In this section I turn to 8 films that contain bismuth. Their electron affinity and ionisation energy, as listed below, come from calculations with HSE06@PBE that I carried out in GPAW. Before these calculations, I relaxed the structures with a different method, PBE.

| crystal | crystal structure | film | electron affinity (eV) | ionisation energy (eV) |
|---|---|---|---|---|
| CsBiF6(11-20) | R-3 | 8.2 Å | 6.313 | 11.501 |
| Li2NbBiO6(11-20) | R-3 | 10.5 Å | 6.161 | 8.398 |
| NbBiO4(010) | P2/c | 17.2 Å | 3.770 | 7.693 |
| Bi2Se3(100) | Pnma | 17.5 Å | 4.225 | 5.718 |
| NaBiO2(001) | C2/c | 9.6 Å | 2.447 | 5.417 |
| Bi2SeO2(101) | I4/mmm | 7.5 Å | 2.863 | 5.357 |
| NaBiTe2(11-20) | R-3m | 9.0 Å | 3.508 | 5.261 |
| BaLiBi(10-10) | P-62m | 21.8 Å | 1.966 | 2.940 |

I find that ionisation energy and electron affinity tend to rise together: where the ionisation energy is higher, the electron affinity is usually larger as well. I note an exception in NaBiO2(001) and NaBiTe2(11-20). Although NaBiO2(001) has a higher ionisation energy (5.417 eV) than NaBiTe2(11-20) (5.261 eV), its electron affinity of 2.447 eV is smaller than the 3.508 eV found for NaBiTe2(11-20). The electron affinity ranges from 1.966 eV for BaLiBi(10-10) to 6.313 eV for CsBiF6(11-20).